## Volume per atom and maximum zone-centre phonon frequency without LO shift: calculated values for crystals of two elements

The table lists the volume per atom and maximum zone-centre phonon frequency without LO shift of 13 crystals of two elements, calculated with PBEsol in VASP.

```
crystal     structure  volume per atom (Å³)  max. phonon at Γ, no LO shift (cm⁻¹)
ScH2         fluorite                   8.8                                1210.2
GaN          P4_2/mnm                  11.9                                 728.4
NiO       zinc blende                  10.6                                 431.7
Al5Ni          I4/mcm                  15.5                                 414.4
SnF2         P4_12_12                  17.4                                 413.4
Al2Se3           R-3c                  20.4                                 360.2
WSe3           P4/ncc                  28.5                                 344.0
CoS         NiAs type                  11.9                                 319.5
ScAu2     cubic Laves                  18.9                                 239.6
TiZn        CsCl type                  14.9                                 233.0
HgSe         wurtzite                  29.0                                 175.4
Ga2Hg    antifluorite                  21.8                                 127.2
HfPb        CsCl type                  22.6                                 119.0
```

There is a general tendency for the maximum zone-centre phonon frequency without LO shift to be lower where the volume per atom is larger. Al2Se3 and TiZn run against this tendency. Although the volume per atom of Al2Se3 is larger, 20.4 Å³ as against 14.9 Å³, its maximum zone-centre phonon frequency without LO shift (360.2 cm⁻¹) is higher than that of TiZn (233.0 cm⁻¹). The 3 crystals that contain selenium have a mean volume per atom of 26.0 Å³. For the others the mean is 15.4 Å³. Of the crystals listed, HgSe has the largest volume per atom, 29.0 Å³, and ScH2 has the smallest, 8.8 Å³.